Calculated maximum zone-centre phonon frequency without LO shift, minimum optical phonon frequency and volume per atom of crystals of space group P6_3/mmc

The following table holds calculated maximum zone-centre phonon frequency without LO shift, minimum optical phonon frequency and volume per atom for 11 crystals of space group P6_3/mmc. The calculations used r2SCAN and were run in the unnamed code.

```
crystal  max. phonon at Γ, no LO shift (cm⁻¹)  min. optical phonon at Γ (cm⁻¹)  volume per atom (Å³)
NaTaO2                                 675.18                               60                  10.8
Cu                                     259.39                               82                  11.4
SiGe3C2                                401.16                             -100                  12.8
Ir2CS                                  383.59                             -327                  12.9
Zr2RuB                                 524.62                               66                  16.5
ThRh2                                  146.30                               61                  18.9
Sc2Si                                  327.26                              146                  19.0
NaAuSe                                 151.80                               28                  22.9
Na3As                                  217.00                               63                  24.7
BaO                                    252.01                               78                  24.9
SrCuSb                                 183.18                               66                  26.1
```

The volume per atom ranges from 10.8 Å³ for NaTaO2 to 26.1 Å³ for SrCuSb. In most cases, where the maximum zone-centre phonon frequency without LO shift is higher, the volume per atom is smaller. The tendency does not hold for BaO and ThRh2. Although BaO has a higher maximum zone-centre phonon frequency without LO shift (252.01 cm⁻¹, compared with 146.30 cm⁻¹), its volume per atom is larger: 24.9 Å³ against 18.9 Å³.

A negative frequency in the table should be read as an imaginary one. It signals that this form of the structure is not stable.